# Results for crystals of space group Imma (mean nearest-neighbour distance and density)

For this table I ran SIESTA with vdW-DF-C09 on 12 crystals of space group Imma and took their mean nearest-neighbour distance and density from the output.

| crystal | mean nearest-neighbour distance (Å) | density (g/cm³) |
|---|---|---|
| MgZnGeO4 | 1.891 | 5.168 |
| MgSnO2 | 2.077 | 4.430 |
| SrRuO3 | 2.080 | 6.526 |
| GeSnO2 | 2.135 | 5.798 |
| SrSnO3 | 2.158 | 6.257 |
| MoS3 | 2.268 | 4.303 |
| MoSe3 | 2.482 | 6.153 |
| InCu | 2.612 | 8.529 |
| LaGa2 | 2.820 | 6.885 |
| ZrWMo | 2.825 | 11.349 |
| InAg | 2.880 | 9.003 |
| InAu | 2.940 | 12.633 |

There is a loose tendency for crystals with a higher density to have a larger mean nearest-neighbour distance too. One case that goes against this is SrRuO3 and MoS3: SrRuO3 has the higher density of the two (6.526 g/cm³ against 4.303 g/cm³), yet its mean nearest-neighbour distance of 2.080 Å is smaller than the 2.268 Å of MoS3. The mean nearest-neighbour distance goes up with each heavier member of the group: InCu 2.612 Å, InAg 2.880 Å, InAu 2.940 Å. The spread in mean nearest-neighbour distance is set by InAu, at 2.940 Å, and MgZnGeO4, at 1.891 Å.